Minimum direct gap, formation energy and Poisson's ratio of crystals that contain oxygen

The following 16 crystals that contain oxygen are listed with their minimum direct gap, formation energy and Poisson's ratio, as calculated in VASP with r2SCAN.

| crystal | structure | minimum direct gap (eV) | formation energy (eV/atom) | Poisson's ratio |
|---|---|---|---|---|
| Si3GeO8 | Pmmm | 4.9 | −2.626 | 0.22 |
| Rb2TaNbO6 | Fm-3m | 2.1 | −2.792 | 0.23 |
| Ba2HfTiO6 | P4mm | 3.0 | −3.602 | 0.23 |
| Si3SnO8 | Pmmm | 4.0 | −2.484 | 0.25 |
| KClO3 | R3m | 5.6 | −0.828 | 0.25 |
| Sn2SeO3 | R-3m | 2.2 | −1.326 | 0.26 |
| Al2O3 | C2/m | 5.9 | −3.352 | 0.27 |
| BaZr2PbO6 | P4/mmm | 3.9 | −3.181 | 0.27 |
| MoO3 | ReO3 type | 1.3 | −2.013 | 0.27 |
| NbCuO3 | C2/m | 1.3 | −2.195 | 0.29 |
| NbAlO4 | P2/c | 3.8 | −3.139 | 0.31 |
| TaNbIn2O8 | P2 | 4.1 | −2.607 | 0.33 |
| LaAlPbO4 | I4mm | 2.8 | −2.866 | 0.34 |
| La2O3 | P-3m1 | 4.4 | −3.759 | 0.35 |
| GaInCu2O4 | P-3m1 | 1.5 | −1.390 | 0.36 |
| ScAgO2 | R-3m | 3.2 | −2.530 | 0.37 |

The highest Poisson's ratio belongs to ScAgO2, at 0.37. The lowest belongs to Si3GeO8, at 0.22. Sorting by Poisson's ratio gives no clear pattern in minimum direct gap.